For 11 point defects in crystals that contain phosphorus, the change in volume per atom and distance to the site's neighbours given here were obtained from calculations with PBEsol, performed in VASP.

| crystal | crystal structure | defect | change in volume (%) | mean distance to neighbours (Å) |
|---|---|---|---|---|
| Ga3In3Sb5P | Pm | 10% Si | -2.4 | 2.54 |
| In3AsP2 | P3m1 | 8.33% Zn | -2.3 | 2.41 |
| Ga6As5P | P3m1 | Be-doped, cell of 36 atoms | -1.6 | 2.26 |
| Al4Ga2As3P3 | Pm | S-doped, cell of 24 atoms | -0.9 | 2.45 |
| SrZn2P2 | P-3m1 | Cu-doped, cell of 30 atoms | -0.9 | 2.41 |
| Ga5InAs5P | P3m1 | Si-doped, cell of 36 atoms | -0.3 | 2.39 |
| TaNbP2 | C2 | Hf-doped, cell of 36 atoms | 0.7 | 2.56 |
| Ga4As3P | P-43m | S-doped, cell of 32 atoms | 1.1 | 2.47 |
| LiZnP | half-Heusler | 12.5% Ga | 1.5 | 2.49 |
| Ga5As4P | R3m | Sn-doped, cell of 30 atoms | 1.7 | 2.56 |
| Al5GaP2N4 | P31m | 6.67% Pb | 3.3 | 2.39 |

Of all the entries, Al5GaP2N4 with 6.67% Pb shows the largest change in volume per atom (3.3 %), while Ga3In3Sb5P with 10% Si shows the smallest change in volume per atom (-2.4 %). The values given here reveal no systematic dependence of the change in volume per atom on the distance to the site's neighbours. Taken as a group, the 3 crystals that contain indium reach a mean change in volume per atom of -1.7 %. The mean for the rest of the table is 0.6 %.